# Crystals that contain tellurium: density and volume per atom

This entry records calculated density and volume per atom for 11 crystals that contain tellurium. All values were obtained with PBE as implemented in the unnamed plane-wave code.

```
crystal   structure  density (g/cm³)  volume per atom (Å³)
Te3O7          R-3m              3.3                  24.9
SnTeCl2      P4/mmm              3.6                  36.3
Sc3Te         Fm-3m              4.8                  22.8
SrTe7          R-3m              5.0                  40.4
ScInTeSe       Immm              5.4                  28.1
BeTe      rock salt              5.9                  19.2
CdTe4        I4/mmm              6.6                  31.5
Bi4Te           R32              7.6                  42.4
PdSbTe       P4/nmm              7.9                  25.0
TaPTe        P4/mmm              8.2                  22.9
HgTe           Cmcm              9.0                  30.3
```

The table does not suggest any clear connection between the density and the volume per atom. The density equals the mean atomic mass divided by the volume per atom. With the mass in u and the volume in Å³, the quotient is multiplied by 1.6605 to give g/cm³. The largest volume per atom in the table belongs to Bi4Te, at 42.4 Å³. The smallest belongs to BeTe, at 19.2 Å³.